## Exercise: change in volume per atom and substitution energy for a set of point defects in crystals that contain germanium

The table below lists the change in volume per atom and substitution energy of 7 point defects in crystals that contain germanium, all calculated with PBE in the unnamed plane-wave code.

```
crystal,crystal structure,defect,change in volume (%),substitution energy (eV)
GeSb2Te4,R3m,"S-doped, cell of 28 atoms",-0.37,0.0
Ge2SiN4,Pm,"Al-doped, cell of 42 atoms",0.14,-1.3
SiGe,Iba2,"As-doped, cell of 32 atoms",0.21,0.1
Si5Ge4Sn,Imm2,"S-doped, cell of 50 atoms",0.34,1.2
Si3Ge2SnN8,Pm,"Al-doped, cell of 42 atoms",1.34,0.5
Si3Ge3N8,P-6,"S-doped, cell of 42 atoms",3.28,3.9
ScInSiGeO7,P1,"P-doped, cell of 33 atoms",4.88,5.1
```

As a general tendency, where the change in volume per atom is larger, the substitution energy is higher too. Compare Al-doped Ge2SiN4 with S-doped GeSb2Te4: Al-doped Ge2SiN4 has the larger change in volume per atom, 0.14 % as against −0.37 %, and yet its substitution energy (−1.3 eV) is lower than that of S-doped GeSb2Te4 (0.0 eV). All defects are taken as neutral, with energies referred to atoms exchanged with the pure elements.